Below you find the effective electron mass, effective hole mass and minimum direct gap for 10 crystals that contain oxygen. The numbers are calculated values. We used LDA in GPAW 26.7.0. Mean atomic mass comes straight from the chemical formula, not from the calculations.

| crystal | structure | electron mass (mₑ) | hole mass (mₑ) | minimum direct gap (eV) | mean atomic mass (u) |
|---|---|---|---|---|---|
| HfSnO3 | cubic perovskite | 0.241 | 0.371 | 1.7 | 69.04 |
| ZrHfPb2O6 | P4mm | 0.317 | 0.538 | 2.6 | 78.01 |
| YAlO3 | cubic perovskite | 0.439 | 0.725 | 3.4 | 32.78 |
| MgZnO2 | P4/mmm | 0.258 | 0.730 | 3.2 | 30.42 |
| SrCaZrTiO6 | P-42c | 1.047 | 1.112 | 2.8 | 36.28 |
| Si3GeO8 | C2/m | 0.486 | 1.236 | 4.1 | 23.74 |
| Ta2Zn4O9 | P-3c1 | 0.510 | 1.456 | 3.0 | 51.16 |
| Hf3SnO8 | P3m1 | 1.084 | 1.650 | 3.9 | 65.18 |
| MgGeO3 | R-3 | 0.351 | 1.990 | 4.3 | 28.99 |
| ZrTiO4 | I-4m2 | 0.703 | 2.543 | 2.6 | 33.85 |

The largest minimum direct gap belongs to MgGeO3 (4.3 eV). The smallest minimum direct gap belongs to HfSnO3 (1.7 eV). In most cases a higher mean atomic mass goes with a smaller minimum direct gap. The tendency does not always hold. For Hf3SnO8 the mean atomic mass is 65.18 u, for ZrTiO4 it is 33.85 u. The minimum direct gap of Hf3SnO8 is 3.9 eV, which is larger than the 2.6 eV of ZrTiO4.